## Calculated quasiparticle mass enhancement and maximum lasting d-shell moment for a set of crystals of two elements

Calculations with w2dynamics at the PBEsol+DMFT level supply the quasiparticle mass enhancement and maximum lasting d-shell moment of the 10 crystals of two elements assembled in the table. The structures had been optimised beforehand with r2SCAN, a different method from that of the present calculations. The DMFT results are for the paramagnetic state at 600 K.

\begin{tabular}{lrrr}
\hline
crystal & structure & mass enhancement & max. lasting moment of a d shell (μB) \\
\hline
FeSn & P6/mmm & 3.886 & 1.6 \\
Ba3Co & Cmmm & 1.716 & 0.6 \\
Ni2Si & antifluorite & 1.248 & 0.1 \\
PtRh & P4/nmm & 1.161 & 0.2 \\
Pt3Ru & Cu3Au type & 1.148 & 0.4 \\
TiAl3 & Pmmm & 1.136 & 0.2 \\
Al2Ru & antifluorite & 1.086 & 0.1 \\
In2Rh & P4/mmm & 1.062 & 0.1 \\
Al3Rh2 & P-3m1 & 1.043 & 0.0 \\
Ta3Nb & Fm-3m & 1.030 & 0.1 \\
\hline
\end{tabular}

At one end of the range of quasiparticle mass enhancements stands FeSn with 3.886, at the other Ta3Nb with 1.030. The data suggest that the quasiparticle mass enhancement is generally larger in crystals whose maximum lasting d-shell moment is larger. A counterexample is provided by TiAl3, whose maximum lasting d-shell moment is larger than that of Ni2Si (0.2 μB against 0.1 μB) while its quasiparticle mass enhancement is smaller (1.136 against 1.248).